# Computed band gap and density for crystals of space group P3m1 that contain oxygen

The table lists the band gap and density of 12 crystals of space group P3m1 that contain oxygen, calculated with WC in SIESTA.

```
crystal,band gap (eV),density (g/cm³)
Ti3GeO8,3.510,2.02
Mg2ZnCdO4,0.882,4.64
LaScAl2O6,2.960,4.94
YScO3,3.614,4.97
LaY2ScO6,3.537,5.67
MgZn2Cd3O6,0.000,5.88
LaYO3,3.953,6.21
ZnCdO2,0.000,6.22
GaAgO2,0.000,6.48
Ba2SrHfTi2O9,2.143,6.69
LuScO3,3.561,7.58
LuYBi2O6,1.806,9.07
```

Ti3GeO8 sits at the bottom of the density range with 2.02 g/cm³, and LuYBi2O6 at the top with 9.07 g/cm³. Compared across the table, band gap and density follow no evident pattern.